**Calculated minimum direct gap, mean nearest-neighbour distance and maximum zone-centre phonon frequency without LO shift of crystals of three elements**

This section collects minimum direct gap, mean nearest-neighbour distance and maximum zone-centre phonon frequency without LO shift for 8 crystals of three elements. All values are my own PBEsol+U results from VASP 6.6.1.

| crystal | structure | minimum direct gap (eV) | mean nearest-neighbour distance (Å) | max. phonon at Γ, no LO shift (cm⁻¹) |
|---|---|---|---|---|
| NbFeSb | half-Heusler | 1.276 | 2.54 | 266 |
| TiSiO4 | I-4m2 | 2.949 | 1.80 | 805 |
| PbTiO3 | P4mm | 2.141 | 2.04 | 564 |
| FePI | Pmn2_1 | 0.989 | 2.36 | 374 |
| ZnPbTe2 | P-4m2 | 1.324 | 2.76 | 158 |
| FeSbI | Pmn2_1 | 0.501 | 2.54 | 266 |
| TiSnO4 | I-4m2 | 3.187 | 2.00 | 746 |
| Zn2TeSe | P3m1 | 0.799 | 2.46 | 213 |

The minimum direct gap ranges from 0.501 eV for FeSbI to 3.187 eV for TiSnO4. As a rule, a higher maximum zone-centre phonon frequency without LO shift goes with a larger minimum direct gap in this table, with some exceptions. FeSbI and ZnPbTe2 go against this: FeSbI has the higher maximum zone-centre phonon frequency without LO shift of the two (266 cm⁻¹ against 158 cm⁻¹), yet its minimum direct gap is smaller (0.501 eV against 1.324 eV). Among the 3 entries that contain oxygen, the minimum direct gap averages 2.759 eV. The remaining crystals average 0.978 eV.